The values in the table come from r2SCAN calculations in GPAW 26.7.0 and give the band gap, Poisson's ratio and mean nearest-neighbour distance of 10 crystals that contain hydrogen.

```
crystal           band gap (eV)  Poisson's ratio  mean nearest-neighbour distance (Å)
Li2PdH4 (I4/mmm)          1.678           0.3275                                 1.80
Al3GaH12 (R-3m)           2.590           0.1509                                 1.72
NiH (rock salt)           0.000           0.3496                                 1.84
KMgBiH6 (P3m1)            2.841           0.2396                                 1.91
RbTlH2 (P4/mmm)           0.676           0.2960                                 2.98
Li2NiH4 (I4/mmm)          0.791           0.2968                                 1.69
Na3LiH4 (Pm-3m)           4.105           0.1503                                 2.32
SrAlGeH (P3m1)            1.024           0.1839                                 2.12
CoH (rock salt)           0.000           0.2618                                 1.85
GaIn3H12 (R-3m)           0.884           0.1847                                 1.85
```

Where the band gap is larger, the Poisson's ratio is mostly lower. Li2PdH4 and CoH go against this tendency: Li2PdH4 has the larger band gap (1.678 eV against 0.000 eV), yet its Poisson's ratio is higher (0.3275 against 0.2618).

Likewise, KMgBiH6 has a larger band gap than SrAlGeH (2.841 eV versus 1.024 eV) and still has a Poisson's ratio that is higher, with 0.2396 against 0.1839. NiH has the highest Poisson's ratio in the table, 0.3496, and Na3LiH4 has the lowest, 0.1503.